## Results for films that contain bismuth: mean nearest-neighbour distance and minimum direct gap

This table contains mean nearest-neighbour distance and minimum direct gap of 8 films that contain bismuth. The values come from r2SCAN calculations run in the unnamed code.

\begin{tabular}{lrrrr}
\hline
crystal & crystal structure & film & mean nearest-neighbour distance (Å) & minimum direct gap (eV) \\
\hline
AlGaBi2(11-20) & P3m1 & 11.2 Å & 2.73 & 0.613 \\
LaNiBi(110) & half-Heusler & 4.7 Å & 2.49 & 0.750 \\
SrBi2O6(11-20) & P-31m & 8.4 Å & 2.10 & 1.248 \\
KBiS2(11-20) & R-3m & 10.2 Å & 2.81 & 1.439 \\
NaBiS2(11-20) & R-3m & 16.3 Å & 2.68 & 1.949 \\
AlGaBiAs(11-20) & R3m & 12.6 Å & 2.53 & 0.527 \\
Na3Bi(110) & Fm-3m & 16.1 Å & 3.18 & 0.163 \\
Ga4CdBi4S(010) & R3m & 8.9 Å & 2.62 & 0.764 \\
\hline
\end{tabular}

Within this set, minimum direct gap does not follow mean nearest-neighbour distance in any clear way. Mean minimum direct gap: 1.384 eV for the 3 crystals that contain sulfur, 0.660 eV for the remaining ones. NaBiS2(11-20) has the largest minimum direct gap, at 1.949 eV. Na3Bi(110) has the smallest, at 0.163 eV.